## Computed maximum shift of a host atom, outward shift of the neighbours and gap between filled and empty levels for point defects in crystals that contain sulfur

Here we collect the maximum shift of a host atom, outward shift of the neighbours and gap between filled and empty levels of 7 point defects in crystals that contain sulfur. Every value was calculated with r2SCAN+D3(BJ), using the unnamed code.

<table>
<tr><th>crystal</th><th>crystal structure</th><th>defect</th><th>max. shift of a host atom (Å)</th><th>mean outward shift of neighbours (Å)</th><th>gap between filled and empty levels (eV)</th></tr>
<tr><td>Zr2SeS3</td><td>P3m1</td><td>S vacancy (site 3 of 3), cell of 53 atoms</td><td>0.309</td><td>0.3</td><td>0.000</td></tr>
<tr><td>ZrTiS4</td><td>P-3m1</td><td>Zr-on-Ti antisite, cell of 24 atoms</td><td>0.093</td><td>0.1</td><td>0.548</td></tr>
<tr><td>TiS3</td><td>P2_1/m</td><td>Ti vacancy, cell of 31 atoms</td><td>0.211</td><td>0.1</td><td>0.000</td></tr>
<tr><td>Ga8Se5S3</td><td>P3m1</td><td>Se-on-S antisite (site 1 of 3), cell of 48 atoms</td><td>0.061</td><td>0.1</td><td>1.560</td></tr>
<tr><td>WMo3S8</td><td>Imm2</td><td>W-on-Mo antisite (site 1 of 2), cell of 24 atoms</td><td>0.007</td><td>0.0</td><td>0.994</td></tr>
<tr><td>WMoSe2S2</td><td>P3m1</td><td>Se vacancy (site 2 of 4), cell of 35 atoms</td><td>0.071</td><td>-0.1</td><td>0.479</td></tr>
<tr><td>In6Se5S</td><td>Cm</td><td>In vacancy (site 2 of 6), cell of 35 atoms</td><td>1.369</td><td>-0.8</td><td>0.000</td></tr>
</table>

On the whole, crystals with a larger maximum shift of a host atom have a smaller gap between filled and empty levels, though not every pair follows this. Not every crystal fits, though. The Zr-on-Ti antisite in ZrTiS4 has a larger maximum shift of a host atom than the Se vacancy in WMoSe2S2 (0.093 Å against 0.071 Å), yet a larger gap between filled and empty levels (0.548 eV against 0.479 eV).